### Calculated values of density, volume per atom and band gap across crystals that contain gallium

We compute the density, volume per atom and band gap of 10 crystals that contain gallium with r2SCAN, using the unnamed plane-wave code, and collect the results in the table below. The mean atomic mass does not come from the calculations but follows directly from the formula.

```
crystal      structure  mean atomic mass (u)  density (g/cm³)  volume per atom (Å³)  band gap (eV)
Ga2Ni9Ge         P-3m1                    62            9.259                 11.06            0.0
GaB2Sb3           P3m1                    76            5.900                 21.42            0.0
Ga2InAsN2         P3m1                    60            6.062                 16.31            0.0
Al2Ga3Sb4As       Imm2                    83            4.934                 27.77            0.7
Ga3SbAsP          Imm2                    73            5.085                 23.77            0.7
AlGa5Sb2As4         P1                    77            5.147                 24.70            0.7
Ga2InN3          P-3m1                    49            7.851                 10.44            1.0
YGa2N3           P-3m1                    45            6.734                 11.11            1.6
AlGa3Te2S4          Cm                    62            3.959                 25.98            2.4
GaAlN2          Pmc2_1                    31            4.756                 10.89            3.6
```

The volume per atom and the mean atomic mass follow a common trend: where the volume per atom is larger, the mean atomic mass is usually higher too. AlGa3Te2S4 and GaB2Sb3 illustrate a departure: the volume per atom is 25.98 Å³ for AlGa3Te2S4 and 21.42 Å³ for GaB2Sb3, but the mean atomic mass of AlGa3Te2S4 (62 u) is lower than that of GaB2Sb3 (76 u).